Calculated band gaps are given for 10 crystals that contain indium, using PBE+D3 as implemented in CP2K 2026.2. Before the present calculations, each structure was relaxed with LDA. No calculation enters the mean atomic mass, which is fixed by the formula.

```
crystal       structure  mean atomic mass (u)  band gap (eV)
AlInO3              R3c                 37.96          2.681
AlInO3              R32                 37.96          2.727
MgGaInO4            R3m                 38.98          2.288
AlGaIn2O6            R3                 42.23          2.294
GaInO3              R32                 46.51          1.855
AlGaIn2P4          Pmm2                 56.28          1.476
AlGa6InAs6P2         Cm                 66.98          0.705
AlGaIn2As4         Pmm2                 78.25          0.423
Ga2InSbAs2         P3m1                 87.64          0.000
In2SbP             P3m1                 95.59          0.000
```

Crystals with a higher mean atomic mass tend to have a smaller band gap. This does not hold for AlGaIn2O6 and MgGaInO4: AlGaIn2O6 has the higher mean atomic mass (42.23 u against 38.98 u), but its band gap is larger (2.294 eV against 2.288 eV). A mean band gap of 2.369 eV is found for the 5 crystals that contain oxygen. The remaining crystals average 0.521 eV.